# Young's modulus and mean nearest-neighbour distance of crystals that contain indium

For 7 crystals that contain indium, the Young's modulus and mean nearest-neighbour distance were calculated at the MACE-MPA-0+D3(BJ) level using MACE 0.3.16. The results are collected in the following table. Calculations of this kind do not show whether all of these crystals can be made. Some of them exist only on paper.

```
crystal      structure  Young's modulus (GPa)  mean nearest-neighbour distance (Å)
Sc2GaInO6          R-3                  172.5                               2.0451
AlGaInP3        C222_1                  101.8                               2.4028
ScInCu2O4        P-31m                   93.9                               1.9221
In5SbAs2P2       I-4m2                   57.2                               2.6242
GaIn3Te2SeS         Cm                   35.5                               2.6414
LaInTe3           P3m1                   21.2                               2.9372
LiInI2Br2         P2/m                   21.2                               2.7662
```

Reading down the mean nearest-neighbour distance column, the largest value is that of LaInTe3, 2.9372 Å, and the smallest value is that of ScInCu2O4, 1.9221 Å. The mean nearest-neighbour distance and the Young's modulus tend to run in opposite directions: where the mean nearest-neighbour distance is larger, the Young's modulus is usually lower. The trend does not hold for every pair. Sc2GaInO6 has the larger mean nearest-neighbour distance (2.0451 Å against 1.9221 Å), yet its Young's modulus is higher than that of ScInCu2O4 (172.5 GPa against 93.9 GPa).